# Calculated effective hole mass and minimum direct gap of single layers

The effective hole mass and minimum direct gap given here for 6 single layers were calculated, with PBE as the method and FLEUR MaX-R8.1 as the code. The geometries used here come from an earlier relaxation with PBEsol.

| crystal | hole mass (mₑ) | minimum direct gap (eV) |
|---|---|---|
| ScBCO | 0.41 | 0.480 |
| GaBCO | 0.40 | 1.429 |
| MoSe2 | 0.65 | 1.582 |
| PbI2 | 1.15 | 2.907 |
| KBiCl4 | 4.59 | 2.930 |
| PbCl2 | 1.86 | 3.700 |

The largest minimum direct gap belongs to PbCl2, at 3.700 eV. The smallest belongs to ScBCO, at 0.480 eV. The effective hole mass and the minimum direct gap broadly follow each other in this table: where one is larger, the other is mostly larger. Against the tendency, the minimum direct gap of ScBCO is smaller than that of GaBCO (0.480 eV against 1.429 eV), even though ScBCO has the larger effective hole mass (0.41 mₑ against 0.40 mₑ).